I ran r2SCAN calculations in the unnamed plane-wave code for 8 crystals of space group I-4m2. The table gives their formation energy and Fermi velocity.

| crystal | formation energy (eV/atom) | mean Fermi velocity (×10⁵ m/s) |
|---|---|---|
| SiSn | 0.4650 | 12.886 |
| GePb | 0.3366 | 12.011 |
| SnPb | 0.1236 | 12.764 |
| PtGe | -0.0272 | 7.721 |
| InNiAu2 | -0.0651 | 7.051 |
| TiGa2Ag | -0.1470 | 4.497 |
| NbAl2Ir | -0.5287 | 3.544 |
| TiAl2Ir | -0.7275 | 4.789 |

For Fermi velocity, SiSn is at the top with 12.886 ×10⁵ m/s. NbAl2Ir is at the bottom with 3.544 ×10⁵ m/s. Crystals with a higher formation energy mostly have a higher Fermi velocity as well. It is a tendency, not a strict rule. GePb and SnPb go against this. GePb has the higher formation energy, 0.3366 eV/atom against 0.1236 eV/atom. Yet its Fermi velocity is lower, 12.011 ×10⁵ m/s against 12.764 ×10⁵ m/s.